# Crystals that contain tungsten compared by maximum atomic spin moment, volume per atom and density

Here are 6 crystals that contain tungsten with their maximum atomic spin moment, volume per atom and density. Every value comes from a PBE calculation in the unnamed plane-wave code. Calculations of this kind cannot show whether each of these crystals can be made, and some of them exist only on paper.

```
crystal    structure  max. spin moment of an atom (μB)  volume per atom (Å³)  density (g/cm³)
CoW          WC type                             0.599                13.533           14.895
TiCo2WO8        Amm2                             2.657                13.209            5.003
TaCo8NiW2       Pmm2                             0.401                11.799           12.652
Co3W        P6_3/mmc                             0.392                11.572           12.938
Nb2VWO8         C2/m                             1.470                11.475            6.615
Fe2WB3          C2/m                             1.514                 9.015           10.069
```

The density spans from TiCo2WO8, at 5.003 g/cm³, to CoW, at 14.895 g/cm³. Crystals with a higher density tend to have a smaller maximum atomic spin moment, though not in every case. CoW breaks this: its density is higher than that of TaCo8NiW2, 14.895 g/cm³ against 12.652 g/cm³, yet its maximum atomic spin moment is larger, 0.599 μB against 0.401 μB.